**Change in volume per atom and distance to the site's neighbours across a set of arsenic-doped crystals that contain selenium**

The following table summarises calculated change in volume per atom and distance to the site's neighbours for 12 arsenic-doped crystals that contain selenium, obtained with optB88-vdW in CP2K.

| crystal | crystal structure | defect | change in volume (%) | mean distance to neighbours (Å) |
|---|---|---|---|---|
| WMo3Se3S5 | Pm | As-doped, cell of 24 atoms | 0.12 | 2.5738 |
| NbSn2Se3S3 | P3m1 | As-doped, cell of 36 atoms | -0.16 | 2.6106 |
| PtSn2Se5S | P3m1 | As-doped, cell of 36 atoms | -0.23 | 2.5753 |
| WMoTeSe3 | Cm | As-doped, cell of 24 atoms | -0.59 | 2.5500 |
| W2TeSe2S | P3m1 | As-doped, cell of 24 atoms | -0.61 | 2.5603 |
| NbMoTeSe3 | P3m1 | As-doped, cell of 24 atoms | -0.61 | 2.5847 |
| Sb2TeSe2 | R3m | As-doped, cell of 35 atoms | -0.66 | 2.9855 |
| Cd2TeSe | P-4m2 | As-doped, −2.4% biaxial strain in the (001) plane, cell of 32 atoms | -0.73 | 2.6199 |
| HfTaSe4 | P-3m1 | As-doped, cell of 24 atoms | -0.87 | 2.6484 |
| PbSe | rock salt | As-doped, cell of 32 atoms | -1.07 | 3.0547 |
| Hf2TeSe2S | P3m1 | As-doped, cell of 24 atoms | -1.54 | 2.6738 |
| W3MoTe4Se4 | Pm | As-doped, cell of 24 atoms | -3.37 | 2.6412 |

In these crystals, a larger change in volume per atom generally goes along with a smaller distance to the site's neighbours. A counterexample is provided by As-doped NbSn2Se3S3, whose change in volume per atom of -0.16 % is larger than the -0.61 % of As-doped W2TeSe2S, while its distance to the site's neighbours of 2.6106 Å is larger than that of As-doped W2TeSe2S, which is 2.5603 Å.

Likewise, As-doped Sb2TeSe2 does not follow the tendency when set beside As-doped W3MoTe4Se4. Its change in volume per atom of -0.66 % is larger than the -3.37 % of As-doped W3MoTe4Se4, while its distance to the site's neighbours, at 2.9855 Å, is larger than the 2.6412 Å of As-doped W3MoTe4Se4. The change in volume per atom ranges from -3.37 % for As-doped W3MoTe4Se4 to 0.12 % for As-doped WMo3Se3S5.